We calculate the densities of states near the Fermi level of 12 crystals of space group C2/m with optB86b-vdW, running VASP 6.6.1, and collect the results in this table. The calculations start from structures already relaxed with PBEsol. Unlike the other columns, the mean atomic mass follows from the formula rather than from the calculations.

| crystal | mean atomic mass (u) | DOS within 0.2 eV of the Fermi level (states/eV per atom) |
|---|---|---|
| In2Cu | 97.73 | 0.335 |
| SrZrNi4P4 | 53.75 | 0.326 |
| Hg3Os4Si3 | 144.69 | 0.607 |
| Mn3Ga2Fe3 | 58.97 | 0.930 |
| Zr2NbV2Re | 93.91 | 1.118 |
| TiTa2VC4 | 63.59 | 0.418 |
| Nb3CrN4 | 48.34 | 0.513 |
| WMoSi2Ge2 | 80.20 | 0.130 |
| TiAl | 37.42 | 0.650 |
| ZrHfCo4Si4 | 61.78 | 0.519 |
| ZrTiCo4Si4 | 48.72 | 0.537 |
| In2WMoAs2 | 109.88 | 0.703 |

In these data, the density of states near the Fermi level does not follow the mean atomic mass in any clear way. The density of states near the Fermi level ranges from 0.130 states/eV per atom for WMoSi2Ge2 to 1.118 states/eV per atom for Zr2NbV2Re.